Below are the maximum atomic spin moment, density of states near the Fermi level and degree of spin polarisation near the Fermi level of 11 crystals of space group P4/mmm. Each value comes from an r2SCAN calculation carried out in VASP. The calculations use crystal structures that had already been relaxed with another method, PBE.

| crystal | max. spin moment of an atom (μB) | DOS within 0.2 eV of the Fermi level (states/eV per atom) | degree of spin polarisation (%) |
|---|---|---|---|
| Fe2Co2N | 2.760 | 0.703 | 70.74 |
| Mn2CoNi | 3.482 | 0.412 | 61.22 |
| La2TiBiO6 | 0.313 | 0.704 | 54.61 |
| Al2CoRh | 0.607 | 0.261 | 49.20 |
| BaCoCO2 | 1.405 | 0.513 | 46.64 |
| Fe3Co2Pt | 3.163 | 0.480 | 46.12 |
| SrFeSe2N | 2.049 | 0.385 | 45.85 |
| Mn6GaPbC2 | 3.273 | 0.583 | 18.60 |
| TiCrN2 | 2.670 | 0.308 | 17.02 |
| VWN2 | 1.852 | 0.624 | 9.82 |
| Mn6AlGaC2 | 3.030 | 0.651 | 7.35 |

Among these crystals, La2TiBiO6 has the smallest maximum atomic spin moment, 0.313 μB, and Mn2CoNi the largest, 3.482 μB. The maximum atomic spin moment does not follow the degree of spin polarisation near the Fermi level in any clear way here. If we separate the 3 crystals that contain manganese from the rest, their mean maximum atomic spin moment is 3.262 μB, compared with 1.852 μB for the rest. BaCoCO2 and Fe3Co2Pt have nearly the same degree of spin polarisation near the Fermi level, 46.64 % and 46.12 %, but clearly different maximum atomic spin moments, 1.405 μB and 3.163 μB.